### Worked example: volume per atom and Young's modulus of crystals of space group P3m1

The following table collects the volume per atom and Young's modulus for 12 crystals of space group P3m1. Every entry comes from a calculation with GFN1-xTB in tblite 0.8.0.

```
crystal      volume per atom (Å³)  Young's modulus (GPa)
Si7SnC8                    11.523                 312.56
Si3Ge3SnC                  20.764                  87.27
Al2GaP3                    21.771                  92.11
Si3Sn13                    31.777                  50.72
B3P2N                      10.002                 348.45
AlGa2In3P6                 24.026                  79.57
ZrW3Se5S3                  19.246                  74.04
Si9Ge2PbC12                11.799                 304.78
AlIn3P3N                   22.898                  63.75
TaSi5C6                    11.709                 258.03
Si3PbC4                    12.610                 269.11
HfSi3C4                    12.528                 106.99
```

The largest volume per atom in the table belongs to Si3Sn13 (31.777 Å³). The smallest belongs to B3P2N (10.002 Å³). In most rows, the Young's modulus is lower when the volume per atom is larger. This is a tendency rather than a strict rule. Compare Al2GaP3 and ZrW3Se5S3. Al2GaP3 has the larger volume per atom, 21.771 Å³ against 19.246 Å³. But its Young's modulus, 92.11 GPa, is higher than the 74.04 GPa of ZrW3Se5S3. If we pick out the 6 crystals that contain carbon, their mean volume per atom is 13.489 Å³, compared with 21.620 Å³ for the remaining ones. Look at Si3PbC4 next to HfSi3C4: a volume per atom of 12.610 Å³ against 12.528 Å³ is hardly a difference, but a Young's modulus of 269.11 GPa against 106.99 GPa clearly is.